Calculated band gaps, crystals with the zinc-blende structure

We calculate band gaps for 13 crystals with the zinc-blende structure with PBEsol, running VASP 6.6.1, and list the results below. Before these calculations, another method, PBE, relaxes the crystal structures. Mean atomic mass needs no calculation. The formula fixes it.

```
crystal  band gap (eV)  mean atomic mass (u)
GeSn               0.0                 95.67
GaSb               0.0                 95.74
FeGe               0.0                 64.24
NbN                0.0                 53.46
InBi               0.0                161.90
TiC                0.4                 29.94
SiGe               0.5                 50.36
SnC                0.6                 65.36
SiC                1.3                 20.05
AlAs               1.4                 50.95
AlP                1.5                 28.98
GaN                1.5                 41.87
AlN                3.2                 20.49
```

We see a general tendency for a higher mean atomic mass to go with a smaller band gap. AlAs and TiC do not fit the tendency. With the higher mean atomic mass (50.95 u against 29.94 u), AlAs still has the larger band gap (1.4 eV against 0.4 eV).

The comparison of GaN with SiC yields a further exception. Here GaN shows the higher mean atomic mass, 41.87 u against 20.05 u for SiC, and still its band gap is larger, namely 1.5 eV rather than 1.3 eV. Mean band gap: 2.0 eV for the 3 crystals that contain aluminium, 0.4 eV for all others. We follow one element down its group while the rest stays fixed: AlN 3.2 eV, AlP 1.5 eV, AlAs 1.4 eV. The band gap drops at every step.